All values in the table are calculated results: the density of states near the Fermi level and mean nearest-neighbour distance of 17 crystals of four elements, obtained with PBEsol in VASP 6.6.1.

| crystal | DOS within 0.2 eV of the Fermi level (states/eV per atom) | mean nearest-neighbour distance (Å) |
|---|---|---|
| YScGa2N4 (Cmmm) | 0.09 | 2.222 |
| Sr2AgPtAs2 (P-6m2) | 0.35 | 2.764 |
| CaCrMoO6 (P312) | 0.56 | 1.949 |
| Li2NbAuO4 (P-6m2) | 0.24 | 1.996 |
| GaInSbN (Pmm2) | 0.28 | 2.207 |
| TaVCr3N5 (Cm) | 0.69 | 2.000 |
| La2MnN2Cl2 (I4/mmm) | 0.34 | 2.418 |
| TaNbCo2Ru2 (Imm2) | 1.34 | 2.546 |
| HfVCN (P4/mmm) | 0.61 | 2.140 |
| BaFeSn2O6 (P4/mmm) | 0.37 | 2.174 |
| BaNb2SnO6 (P4/mmm) | 0.31 | 2.187 |
| NiCu2PdSn4 (P-3m1) | 0.37 | 2.587 |
| ZnGa2GeO6 (P-6m2) | 0.07 | 1.883 |
| Ti2TaRuSi4 (Pmmm) | 0.68 | 2.512 |
| Sc2InBiN4 (P4/mmm) | 0.13 | 2.342 |
| BaNa4CS (P-6m2) | 0.33 | 2.732 |
| LuMgIn3Tl3 (P-4m2) | 0.51 | 3.210 |

The mean nearest-neighbour distance and the density of states near the Fermi level do not seem to be connected in any clear way here. It is worth remembering that some of these crystals exist only on paper, and calculations of this kind do not show which ones can be made.